Below you'll find density of states near the Fermi level, mean nearest-neighbour distance and work function for 13 films that contain cadmium. These are calculated values (PBEsol, run in GPAW 26.7.0).

| crystal | crystal structure | film | DOS within 0.2 eV of the Fermi level (states/eV per atom) | mean nearest-neighbour distance (Å) | work function (eV) |
|---|---|---|---|---|---|
| CaLaCd2(110) | Heusler | 5.4 Å | 0.717 | 3.18 | 3.28 |
| Li2TlCd(110) | F-43m | 9.5 Å | 0.410 | 2.85 | 3.98 |
| CdAu(11-20) | WC type | 7.6 Å | 0.449 | 2.82 | 4.46 |
| Li3Cd(110) | Fm-3m | 9.3 Å | 0.563 | 2.81 | 3.32 |
| SrCaCdPt2(010) | Imm2 | 11.7 Å | 0.426 | 2.77 | 3.29 |
| Ta5Ga9Cd6(100) | – | 10 Å, Cd at the surface | 0.607 | 2.73 | 4.46 |
| Ta9Ga4Cd2(100) | – | 10 Å, Cd at the surface | 0.796 | 2.63 | 4.46 |
| CdNiSnPb(10-10) | – | 7 Å, Pb at the surface | 0.735 | 2.61 | 4.00 |
| Li4Zn3Cd(111) | – | 14 Å, Cd at the surface | 0.425 | 2.61 | 3.94 |
| CdNiSn2(10-10) | – | 7 Å, Sn at the surface | 0.576 | 2.57 | 4.22 |
| CdNiGeSn(10-10) | – | 7 Å, Ge at the surface | 0.491 | 2.49 | 4.34 |
| MnCdCoSi(110) | P4mm | 3.9 Å | 1.118 | 2.44 | 4.64 |
| CdO(110) | rock salt | 6.6 Å | 0.207 | 2.24 | 5.07 |

I don't see any clear relation between the density of states near the Fermi level and the work function in this table.